### Maximum atomic spin moment and density of states near the Fermi level of crystals of space group P2_1/m

For 7 crystals of space group P2_1/m, the maximum atomic spin moment and density of states near the Fermi level were calculated at the PBEsol level using VASP. The results are collected in the following table. Note on the columns: the mean atomic mass is obtained from the formula, not from the calculations.

```
crystal  max. spin moment of an atom (μB)  mean atomic mass (u)  DOS within 0.2 eV of the Fermi level (states/eV per atom)
CoNiRu                              1.018                 72.90                                                      1.456
MnCo2Pd                             1.425                 69.81                                                      1.442
Co2PdPt                             1.854                104.84                                                      1.091
FeCo                                2.542                 57.39                                                      0.917
Co2NiIr                             1.639                 92.19                                                      1.284
FeCo2Pd                             2.605                 70.03                                                      1.092
CrCdO2                              3.105                 49.10                                                      0.355
```

Crystals with a higher density of states near the Fermi level tend to have a smaller maximum atomic spin moment. Compare FeCo2Pd and Co2PdPt: the density of states near the Fermi level is 1.092 states/eV per atom for FeCo2Pd and 1.091 states/eV per atom for Co2PdPt, so FeCo2Pd has the higher density of states near the Fermi level. Its maximum atomic spin moment, however, is larger: 2.605 μB against 1.854 μB. The largest maximum atomic spin moment in the table belongs to CrCdO2, with 3.105 μB. The smallest belongs to CoNiRu, with 1.018 μB.